### Crystals of space group Pmmm: Drude plasma energy and mean nearest-neighbour distance

The table lists the Drude plasma energy and mean nearest-neighbour distance of 7 crystals of space group Pmmm, calculated with PBEsol in VASP 6.6.1.

```
crystal	Drude plasma energy (eV)	mean nearest-neighbour distance (Å)
PdIr	6.098	2.69
Fe2CoPt	5.899	2.50
AlCoNiPt	4.353	2.57
Ag3Pt	6.436	2.80
Al5Cu	9.855	2.72
TiAlCoRh	3.977	2.55
Al3Ag	9.411	2.81
```

The mean nearest-neighbour distance mostly rises with the Drude plasma energy: a higher Drude plasma energy tends to come with a larger mean nearest-neighbour distance. Fe2CoPt goes against this: its Drude plasma energy is higher than that of AlCoNiPt (5.899 eV against 4.353 eV), yet its mean nearest-neighbour distance is smaller (2.50 Å against 2.57 Å). At the extremes of mean nearest-neighbour distance stand Al3Ag with 2.81 Å and Fe2CoPt with 2.50 Å.